For 7 crystals that contain ruthenium, the table gives the Debye temperature, density and Young's modulus as PBEsol calculations in VASP 6.6.1 yield them.

| crystal | structure | elastic Debye temperature (K) | density (g/cm³) | Young's modulus (GPa) |
|---|---|---|---|---|
| RhRu3 | P-6m2 | 538.2 | 12.614 | 474.40 |
| NiAgRu2 | P4/mmm | 387.1 | 11.416 | 231.50 |
| Al8Pt3Ru5 | Pm-3m | 484.9 | 10.138 | 309.98 |
| RuWO4 | P-42_1m | 526.1 | 8.990 | 289.66 |
| Nb4Fe3RuSb4 | P-43m | 387.5 | 8.880 | 212.63 |
| SrRuO3 | cubic perovskite | 507.1 | 6.572 | 208.78 |
| Ti4Be3Ru | Im-3m | 572.8 | 5.100 | 213.94 |

At the top of the range in density stands RhRu3 with 12.614 g/cm³. At the bottom stands Ti4Be3Ru with 5.100 g/cm³. A higher Young's modulus usually goes with a higher density, although the trend is not strict. One exception involves Al8Pt3Ru5 and NiAgRu2. Although Al8Pt3Ru5 has the higher Young's modulus, with 309.98 GPa against 231.50 GPa, its density of 10.138 g/cm³ is lower than that of NiAgRu2, 11.416 g/cm³. Nb4Fe3RuSb4 and Ti4Be3Ru have nearly the same Young's modulus, 212.63 GPa and 213.94 GPa, but their density differs clearly: 8.880 g/cm³ against 5.100 g/cm³.